The table below lists the defect formation energy, gap between filled and empty levels and outward shift of the neighbours of 11 point defects in crystals that contain magnesium, as they were calculated with PBE in VASP.

```
crystal      crystal structure                                             defect  defect formation energy (eV)  gap between filled and empty levels (eV)  mean outward shift of neighbours (Å)
SrMg2FeH8                P-3m1         H vacancy (next to 1 Fe), cell of 35 atoms                         1.345                                       0.8                                   0.0
MgZnSn2O6                   R3                Sn-on-Zn antisite, cell of 40 atoms                         1.690                                       0.8                                   0.2
Mg2Zn2HgTe5                R3m  Mg-on-Te antisite (site 1 of 5), cell of 30 atoms                         2.251                                       0.3                                   0.0
Mg2Zn3Te4Se                R3m         Te vacancy (site 4 of 4), cell of 29 atoms                         3.068                                       0.6                                  -0.3
Mg2PCl                    P3m1                        P vacancy, cell of 35 atoms                         3.537                                       0.1                                  -0.1
MgZnO2                    P3m1         O vacancy (next to 4 Mg), cell of 31 atoms                         6.078                                       0.4                                   0.0
Mg2TiSiO6                   R3                Mg-on-Ti antisite, cell of 40 atoms                         6.213                                       0.0                                   0.1
MgZn2O3                 Cmc2_1                       Mg vacancy, cell of 23 atoms                         7.942                                       0.0                                   0.2
Mg3Zn2CdO6                P3m1         Mg vacancy (site 1 of 3), cell of 35 atoms                         8.337                                       0.0                                   0.3
MgGa2O4                 spinel                       Mg vacancy, cell of 27 atoms                         8.581                                       0.2                                   0.1
MgTi2O5                   Cmcm                       Mg vacancy, cell of 47 atoms                         8.919                                       0.0                                   0.1
```

Crystals with a higher defect formation energy tended to have a smaller gap between filled and empty levels. One exception was the Mg vacancy in MgGa2O4: its defect formation energy was higher than that of the Mg-on-Ti antisite in Mg2TiSiO6 (8.581 eV against 6.213 eV), yet its gap between filled and empty levels, 0.2 eV, was larger than the 0.0 eV of the Mg-on-Ti antisite in Mg2TiSiO6.

Energies of the neutral defects were calculated for atoms exchanged with the pure elements.